# Substitution energy and maximum atomic spin moment across a set of aluminium-doped crystals

The table below lists the calculated substitution energy and maximum atomic spin moment of 12 aluminium-doped crystals, obtained with r2SCAN in VASP.

| crystal | crystal structure | defect | substitution energy (eV) | max. spin moment of an atom (μB) |
|---|---|---|---|---|
| Li2SiO3 | Cmc2_1 | Al-doped, cell of 36 atoms | 2.60 | 0.36 |
| BaSi2 | P4_332 | Al-doped, cell of 48 atoms | 0.30 | 0.09 |
| MnPt3 | Cu3Au type | Al-doped, cell of 32 atoms | −0.76 | 4.04 |
| ZrGaCo2 | Heusler | Al-doped, cell of 32 atoms | −0.36 | 0.78 |
| TiNiO3 | R-3 | Al-doped, cell of 40 atoms | −3.71 | 1.60 |
| CrO2 | P4_2/mnm | Al-doped, cell of 24 atoms | −1.53 | 2.22 |
| GeSnN2 | Ima2 | Al-doped, cell of 32 atoms | −0.97 | 0.22 |
| BeCo | CsCl type | Al-doped, cell of 32 atoms | −0.47 | 0.94 |
| ZnCdSiGeO6 | R3 | Al-doped, cell of 40 atoms | −1.33 | 0.09 |
| Co | hcp | Al-doped, cell of 36 atoms | −0.53 | 1.80 |
| Si3GeO8 | C2 | Al-doped, cell of 48 atoms | 2.72 | 0.19 |
| SiGe3O8 | R-3 | Al-doped, cell of 24 atoms | −2.39 | 0.10 |

Among these crystals, Al-doped Si3GeO8 has the highest substitution energy at 2.72 eV, while Al-doped TiNiO3 has the lowest at −3.71 eV. We find no consistent pattern linking the substitution energy to the maximum atomic spin moment in this table. Here the defects carry no charge, and their energies assume that atoms are exchanged with the pure elements.